The table below lists the density and band gap of 11 crystals of space group I-4m2, all calculated with PW91 in VASP.

\begin{tabular}{lrr}
\hline
crystal & density (g/cm³) & band gap (eV) \\
\hline
TiWC & 10.341 & 0.00 \\
GeBi2Te4 & 6.920 & 0.00 \\
PbBi2Te4 & 7.233 & 0.00 \\
Ge4Pb & 5.942 & 0.00 \\
GeSb2Te4 & 6.033 & 0.00 \\
TiMoC & 6.611 & 0.00 \\
Sc2GeTe4 & 5.420 & 0.25 \\
AlGa2As3 & 4.577 & 0.63 \\
AlB2As3 & 4.474 & 0.65 \\
LaYV2O8 & 4.357 & 2.85 \\
AlB2N3 & 3.395 & 3.25 \\
\hline
\end{tabular}

The density ranges from 3.395 g/cm³ for AlB2N3 up to 10.341 g/cm³ for TiWC. The density and the band gap mostly move in opposite directions here, with a few crystals out of step. Averaged over the 3 crystals that contain aluminium, the density is 4.149 g/cm³, compared with 6.607 g/cm³ for the remaining ones.